**Crystals of three elements: minimum direct gap and mean nearest-neighbour distance**

For 9 crystals of three elements, the table gives minimum direct gap and mean nearest-neighbour distance as calculated with PBEsol in VASP 6.6.1. Unlike the other columns, the mean atomic mass comes from the formula alone.

| crystal | structure | minimum direct gap (eV) | mean nearest-neighbour distance (Å) | mean atomic mass (u) |
|---|---|---|---|---|
| Cs2PbSe3 | C2/m | 0.9 | 2.918 | 118 |
| K4TiSe4 | P-43m | 2.2 | 2.782 | 58 |
| Al5In3Sb8 | P3m1 | 0.3 | 2.704 | 91 |
| CsScCl4 | R-3m | 3.0 | 2.700 | 53 |
| InBiS2 | P3m1 | 1.6 | 2.665 | 97 |
| Zr3TiSe8 | Pmm2 | 0.5 | 2.554 | 79 |
| Hf3SnO8 | C2/m | 2.7 | 2.070 | 65 |
| NaTaO3 | R-3 | 4.7 | 2.011 | 50 |
| TiGeO3 | R-3 | 1.5 | 1.916 | 34 |

At 2.918 Å, the mean nearest-neighbour distance of Cs2PbSe3 is the largest in the table. At 1.916 Å, that of TiGeO3 is the smallest. As a rule, where the mean atomic mass is higher, the mean nearest-neighbour distance is larger too. Compare InBiS2 with K4TiSe4: mean atomic mass 97 u against 58 u, mean nearest-neighbour distance 2.665 Å against 2.782 Å. The mean atomic mass of InBiS2 is higher, and still its mean nearest-neighbour distance is smaller.